**Table of maximum zone-centre phonon frequency without LO shift and lattice parameter a for crystals of the CsCl type that contain cobalt**

The table lists the maximum zone-centre phonon frequency without LO shift and lattice parameter a of 17 crystals of the CsCl type that contain cobalt, calculated with PET-OMat-S in UPET.

| crystal | max. phonon at Γ, no LO shift (cm⁻¹) | a (Å) |
|---|---|---|
| BeCo | 522.3 | 2.59 |
| CoB | 331.9 | 2.48 |
| CoCu | 266.0 | 2.83 |
| CoSi | 264.9 | 2.78 |
| MnCo | 264.0 | 2.85 |
| FeCo | 239.6 | 2.84 |
| CoNi | 230.4 | 2.80 |
| GaCo | 226.5 | 2.88 |
| CoAg | 207.2 | 3.07 |
| CoOs | 197.0 | 2.93 |
| CoPt | 187.2 | 3.00 |
| CoRu | 186.9 | 2.92 |
| CoRh | 185.4 | 2.97 |
| ZrCo | 175.2 | 3.19 |
| CoGe | 168.6 | 2.93 |
| CoMo | 110.4 | 3.00 |
| CoW | 83.8 | 3.01 |

Crystals with a larger lattice parameter a mostly have a lower maximum zone-centre phonon frequency without LO shift. Not all crystals follow this. CoAg has a larger lattice parameter a than CoGe (3.07 Å against 2.93 Å) but a higher maximum zone-centre phonon frequency without LO shift (207.2 cm⁻¹ against 168.6 cm⁻¹). Of all entries, BeCo has the highest maximum zone-centre phonon frequency without LO shift (522.3 cm⁻¹) and CoW the lowest maximum zone-centre phonon frequency without LO shift (83.8 cm⁻¹).